# Calculated lattice parameter a and Drude plasma energy across crystals of space group Fd-3m

The table below collects the calculated lattice parameter a and Drude plasma energy of 9 crystals of space group Fd-3m, obtained with r2SCAN in the unnamed plane-wave code.

| crystal | a (Å) | Drude plasma energy (eV) |
|---|---|---|
| LiCd | 6.67 | 7.462 |
| NaPd | 6.57 | 4.476 |
| VW | 6.15 | 7.299 |
| LiZn | 6.10 | 8.063 |
| TiW | 6.35 | 6.879 |
| WMo | 6.32 | 7.483 |
| NaIn | 7.33 | 2.928 |
| TaW | 6.45 | 7.890 |
| NaAu | 6.81 | 5.205 |

The Drude plasma energy ranges from 2.928 eV for NaIn to 8.063 eV for LiZn. Crystals with a higher Drude plasma energy mostly have a smaller lattice parameter a. An exception appears with TaW and VW. Although TaW has the higher Drude plasma energy (7.890 eV against 7.299 eV), its lattice parameter a of 6.45 Å is larger than the 6.15 Å of VW. Another counterexample involves LiCd and TiW. The Drude plasma energy of LiCd is higher, at 7.462 eV against 6.879 eV for TiW, whereas its lattice parameter a, 6.67 Å, is larger than that of TiW, 6.35 Å.